# Results for films with (11-20) faces that contain carbon: work function and density of states near the Fermi level

The table lists 12 films with (11-20) faces that contain carbon with their work function and density of states near the Fermi level. We calculated these values with PBEsol, using SIESTA 5.4.2. All structures had been relaxed with PBE before these calculations.

| crystal | crystal structure | film | work function (eV) | DOS within 0.2 eV of the Fermi level (states/eV per atom) |
|---|---|---|---|---|
| ScTaC2(11-20) | R-3m | 9.6 Å | 3.3 | 0.271 |
| GeSnC2(11-20) | R3m | 5.1 Å | 4.4 | 0.272 |
| HfTiCN(11-20) | R3m | 7.9 Å | 3.1 | 0.284 |
| ZrHfCN(11-20) | R3m | 9.8 Å | 2.9 | 0.381 |
| Nb2CN(11-20) | R-3m | 7.9 Å | 3.6 | 0.396 |
| MoSiC2(11-20) | R3m | 4.7 Å | 4.5 | 0.419 |
| Ge3C(11-20) | P6_3mc | 5.5 Å | 4.6 | 0.433 |
| MoC(11-20) | WC type | 8.7 Å | 4.1 | 0.466 |
| TaC(11-20) | WC type | 9.2 Å | 3.9 | 0.551 |
| TaNbC2(11-20) | P-6m2 | 9.2 Å | 3.6 | 0.552 |
| Nb2AlC(11-20) | P6_3/mmc | 6.2 Å | 3.2 | 0.695 |
| Ti2C(11-20) | R-3m | 6.2 Å | 2.6 | 1.212 |

The density of states near the Fermi level and the work function show no clear relation in this table. ScTaC2(11-20) and GeSnC2(11-20) nearly match in density of states near the Fermi level (0.271 states/eV per atom against 0.272 states/eV per atom). In work function they differ clearly (3.3 eV against 4.4 eV). The density of states near the Fermi level reaches its maximum of 1.212 states/eV per atom for Ti2C(11-20). Its minimum, 0.271 states/eV per atom, belongs to ScTaC2(11-20).